### Calculated densities for crystals that contain tantalum

For 12 crystals that contain tantalum, densities were computed at the PBE level with VASP, as listed below. The column of mean atomic mass was taken from the formulas, not computed.

```
crystal,structure,density (g/cm³),mean atomic mass (u)
Ta2Rh,P4/mmm,13.2,155
La2Ta2O,P4/nmm,8.5,131
TaAs,P1,11.4,128
SmTa3Cl2,I4/mmm,10.6,127
Sc2Ta3O,P6/mmm,8.4,108
Ta2As5,P6/mmm,7.7,105
La2TaO2,P4/mmm,5.8,98
TaAg2Br6,Fm-3m,5.3,97
Ta2AlC2N,P4/mmm,9.6,71
TaC2,P4/mmm,6.9,68
TaAl4,Im-3m,4.2,58
TaH5,R3m,6.9,31
```

Of all entries, Ta2Rh reaches the highest density (13.2 g/cm³), while TaAl4 has the lowest (4.2 g/cm³). Crystals with a higher density mostly have a higher mean atomic mass as well.

The trend breaks for Ta2AlC2N and Ta2As5. Although the density of Ta2AlC2N is higher, at 9.6 g/cm³ against 7.7 g/cm³, its mean atomic mass of 71 u is lower than the 105 u of Ta2As5. Ta2As5 is less dense than Ta2AlC2N despite its heavier atoms, because each atom takes up more room: 22.6 Å³ compared with 12.3 Å³. With density equal to mean atomic mass over volume per atom, that fully accounts for the result.